Table of maximum zone-centre phonon frequency without LO shift and Debye temperature, elemental crystals

Calculated values of maximum zone-centre phonon frequency without LO shift and Debye temperature follow for 15 elemental crystals. Method: MACE-MPA-0. Program: MACE.

| crystal | max. phonon at Γ, no LO shift (cm⁻¹) | elastic Debye temperature (K) |
|---|---|---|
| Ru (hcp) | 200.54 | 580.2 |
| Ge (diamond) | 274.00 | 331.7 |
| C (diamond) | 1161.01 | 1951.3 |
| C (P6_3/mmc) | 1232.60 | 2021.2 |
| Sn (P6_3/mmc) | 164.29 | 172.1 |
| Sn (diamond) | 157.59 | 141.9 |
| Al (P6_3/mmc) | 245.37 | 399.0 |
| Si (P6_3/mmc) | 420.36 | 583.5 |
| Ni (hcp) | 283.77 | 460.0 |
| Ag (hcp) | 145.87 | 212.3 |
| Si (I4_1/amd) | 255.94 | 516.6 |
| Hf (hcp) | 68.65 | 230.9 |
| Si (diamond) | 423.90 | 561.9 |
| Sc (hcp) | 224.09 | 345.5 |
| Cu (hcp) | 236.29 | 335.0 |

The maximum zone-centre phonon frequency without LO shift ranges from 68.65 cm⁻¹ for Hf to 1232.60 cm⁻¹ for C (P6_3/mmc). Sorting by Debye temperature roughly sorts by maximum zone-centre phonon frequency without LO shift too. A higher Debye temperature mostly means a higher maximum zone-centre phonon frequency without LO shift. Ru and Ge do not fit. With 580.2 K against 331.7 K, Ru has the higher Debye temperature. Its maximum zone-centre phonon frequency without LO shift, 200.54 cm⁻¹, is nonetheless lower than that of Ge, 274.00 cm⁻¹.